**Calculated surface energy and mean nearest-neighbour distance of films with (100) faces that contain sulfur**

UPET 0.3.1 calculations at the PET-MAD-S 1.6+D3(BJ) level gave the surface energy and mean nearest-neighbour distance of 7 films with (100) faces that contain sulfur shown in the table.

\begin{tabular}{lrrrr}
\hline
crystal & crystal structure & film & surface energy (J/m²) & mean nearest-neighbour distance (Å) \\
\hline
Zn5TeSeS3(100) & Imm2 & 6.0 Å & 0.62 & 2.326 \\
Zn4CdSe4S(100) & Imm2 & 4.0 Å & 0.49 & 2.348 \\
ZnCd2S3(100) & I-4m2 & 4.1 Å & 0.52 & 2.354 \\
MgHg2Te2S(100) & Imm2 & 8.9 Å & 0.38 & 2.619 \\
Al2SeS(100) & Pmn2\_1 & 7.5 Å & 0.77 & 2.275 \\
Cd3Hg2SeS4(100) & I-4m2 & 4.2 Å & 0.41 & 2.474 \\
CdHgS2(100) & Pmn2\_1 & 6.3 Å & 0.46 & 2.466 \\
\hline
\end{tabular}

For most crystals in the table, a higher surface energy corresponds to a smaller mean nearest-neighbour distance. This does not hold for ZnCd2S3(100) and Zn4CdSe4S(100): ZnCd2S3(100) has the higher surface energy of the two, 0.52 J/m² compared with 0.49 J/m², while its mean nearest-neighbour distance of 2.354 Å is larger than the 2.348 Å of Zn4CdSe4S(100). Al2SeS(100) has the highest surface energy (0.77 J/m²) and MgHg2Te2S(100) the lowest (0.38 J/m²).